This section reports the mean nearest-neighbour distance, surface energy and density of states near the Fermi level of 8 films with (100) faces that contain phosphorus. The values were computed at the PBEsol level using Quantum ESPRESSO 7.5.

```
crystal,crystal structure,film,mean nearest-neighbour distance (Å),surface energy (J/m²),DOS within 0.2 eV of the Fermi level (states/eV per atom)
SrSnP(100),P4/nmm,8.6 Å,2.6216,0.77,0.362
TaNbAsP(100),Imm2,5.0 Å,2.4745,2.70,0.702
BaNiAgP2(100),I-4m2,8.2 Å,2.4483,0.67,0.615
WP(100),Pnma,11.4 Å,2.4423,2.51,0.463
Sb2PClO(100),P4/nmm,5.8 Å,2.4130,0.44,0.185
MoP2(100),Cmc2_1,9.4 Å,2.2611,2.56,0.582
FeCo2WP2(100),Pmn2_1,7.2 Å,2.2284,2.65,1.025
CoP(100),Pnma,7.5 Å,2.1767,2.41,0.621
```

The density of states near the Fermi level ranges from 0.185 states/eV per atom for Sb2PClO(100) to 1.025 states/eV per atom for FeCo2WP2(100). The table shows a tendency for the surface energy to grow as the density of states near the Fermi level grows. The tendency does not hold for BaNiAgP2(100) and WP(100): BaNiAgP2(100) has the higher density of states near the Fermi level, 0.615 states/eV per atom against 0.463 states/eV per atom, but a lower surface energy, 0.67 J/m² against 2.51 J/m². The density of states near the Fermi level hardly separates BaNiAgP2(100) (0.615 states/eV per atom) from CoP(100) (0.621 states/eV per atom). The surface energy does, with 0.67 J/m² against 2.41 J/m².